Below are calculated values of band gap and effective electron mass for 10 crystals of four elements. The calculations used r2SCAN+D3(BJ) in the unnamed code.

| crystal | structure | band gap (eV) | electron mass (mₑ) |
|---|---|---|---|
| AsPN2F4 | Cm | 4.82 | 0.8 |
| LaYAl2O6 | I-42m | 4.18 | 0.6 |
| Na2La2Zr3O10 | I4/mmm | 3.86 | 1.1 |
| CdMoTeO6 | P-42_1m | 3.50 | 1.6 |
| CaBiAsO6 | P312 | 2.24 | 0.5 |
| LiIn2AgSe4 | I-4 | 1.32 | 0.2 |
| Al3Tl3TeSe5 | Cm | 1.16 | 0.2 |
| Ga12Te9Se2S | P31m | 0.76 | 0.2 |
| Cu6Hg3As4S12 | R3 | 0.61 | 0.1 |
| Bi3SbTe2Se4 | Cm | 0.52 | 0.2 |

AsPN2F4 has the largest band gap in the table, at 4.82 eV. Bi3SbTe2Se4 has the smallest, at 0.52 eV. In this table, the band gap tends to be larger where the effective electron mass is larger. CdMoTeO6 and AsPN2F4 do not fit the tendency. The effective electron mass is 1.6 mₑ for CdMoTeO6 and 0.8 mₑ for AsPN2F4. The band gap is 3.50 eV for CdMoTeO6 and 4.82 eV for AsPN2F4, so the band gap of CdMoTeO6 is smaller. The mean band gap is 0.94 eV for the 4 crystals that contain selenium. It is 3.20 eV for the remaining ones.